### Computed longitudinal speed of sound and Young's modulus for crystals that contain cadmium

Here you'll find 10 crystals that contain cadmium. For each, the longitudinal speed of sound and Young's modulus were calculated with PBE+D3 in CP2K 2026.2.

| crystal | structure | longitudinal speed of sound (km/s) | Young's modulus (GPa) |
|---|---|---|---|
| Li2CdCl4 | spinel | 3.94 | 25.8 |
| Cd3Bi2S2Cl8 | C2/m | 3.10 | 29.7 |
| Li4ZnCdCl8 | F-43m | 4.20 | 31.7 |
| Cd3TeSeS | P3m1 | 3.46 | 34.2 |
| Cd2Hg2SeS3 | P3m1 | 3.40 | 37.9 |
| Cd5Hg2TeS6 | R3m | 3.57 | 38.1 |
| CdSe | rock salt | 4.07 | 86.7 |
| MgCd3O4 | Pm-3m | 5.39 | 141.6 |
| MgCdO2 | P4/mmm | 6.17 | 172.2 |
| Mg3CdO4 | Pm-3m | 7.29 | 213.0 |

Crystals with a higher Young's modulus tend to have a higher longitudinal speed of sound as well. Cd2Hg2SeS3 doesn't follow this tendency: its Young's modulus is higher than that of Li2CdCl4 (37.9 GPa against 25.8 GPa), yet its longitudinal speed of sound is lower (3.40 km/s against 3.94 km/s).

The mean Young's modulus is 175.6 GPa across the 3 crystals that contain oxygen, compared with 40.6 GPa across the others. The Young's modulus ranges from 25.8 GPa for Li2CdCl4 up to 213.0 GPa for Mg3CdO4.